# Computed change in volume per atom, maximum gap near the Fermi level, distance to the site's neighbours and maximum atomic spin moment for point defects in crystals that contain aluminium

For this sheet I ran PBEsol calculations in VASP on 8 point defects in crystals that contain aluminium. The table gives the resulting change in volume per atom, maximum gap near the Fermi level, distance to the site's neighbours and maximum atomic spin moment.

```
crystal    crystal structure                      defect  change in volume (%)  max. gap near the Fermi level (eV)  mean distance to neighbours (Å)  max. spin moment of an atom (μB)
AlFeBi2O6                 R3  Si-doped, cell of 40 atoms                -0.565                                0.57                           1.8188                               3.9
Al4Bi2O9                Pbam   N-doped, cell of 30 atoms                 0.215                                1.40                           1.8373                               0.5
Al2O3                   C2/m                     8.33% N                 1.363                                2.91                           1.8480                               0.5
Al2AsPO8                 I-4  Hg-doped, cell of 24 atoms                 1.705                                2.90                           2.1445                               0.2
YSc3Al2N6                 Cm                     16.7% C                 3.037                                1.55                           2.2750                               0.3
ScAlGa2N4              P-42m  Pb-doped, cell of 32 atoms                 3.489                                1.37                           2.2930                               0.1
ZnAlGaS4                 I-4  Bi-doped, cell of 35 atoms                 4.614                                1.77                           2.7374                               0.3
AlGaP2Se8                 C2                    12.5% Cl                12.301                                0.90                           2.7414                               0.1
```

The maximum gap near the Fermi level and the maximum atomic spin moment do not appear to be related in any clear way here. Among these crystals, the maximum gap near the Fermi level of Al2O3 with 8.33% N is largest, at 2.91 eV, while that of Si-doped AlFeBi2O6 is smallest, at 0.57 eV.